### A table of mean nearest-neighbour distance, formation energy and density for crystals of four elements

This table summarizes mean nearest-neighbour distance, formation energy and density of 10 crystals of four elements, as computed at the LDA level with SIESTA. The formula alone determines the mean atomic mass listed in the table.

```
crystal,structure,mean nearest-neighbour distance (Å),mean atomic mass (u),formation energy (eV/atom),density (g/cm³)
Ga2In4Sb3As3,Pmn2_1,2.598,99.06,-0.143,5.7
MgCoNi2C,P4/mmm,2.010,42.53,-0.177,6.8
HgPb3Te3Se,Amm2,2.906,160.50,-0.338,8.8
KBaInP2,P-4m2,2.987,70.64,-0.345,3.3
Ga2In6Te3Se5,Pm,2.628,100.38,-0.405,5.7
Co2Ni2PtSi10,R3m,2.290,47.41,-0.530,6.0
Co2Ni2Si3Ge,Pm,2.255,49.02,-0.569,7.0
MgCd3Cu2O6,P31m,1.990,48.72,-1.224,6.0
KNb2BiO6,I-42m,2.130,52.99,-2.581,7.0
Sr2YTaF12,C222,2.091,42.07,-4.103,5.2
```

Mean nearest-neighbour distances range from 1.990 Å for MgCd3Cu2O6 to 2.987 Å for KBaInP2. A higher mean atomic mass mostly goes with a larger mean nearest-neighbour distance, though not in every case. Compared with KBaInP2, Ga2In6Te3Se5 has a higher mean atomic mass (100.38 u versus 70.64 u) and yet a smaller mean nearest-neighbour distance (2.628 Å versus 2.987 Å).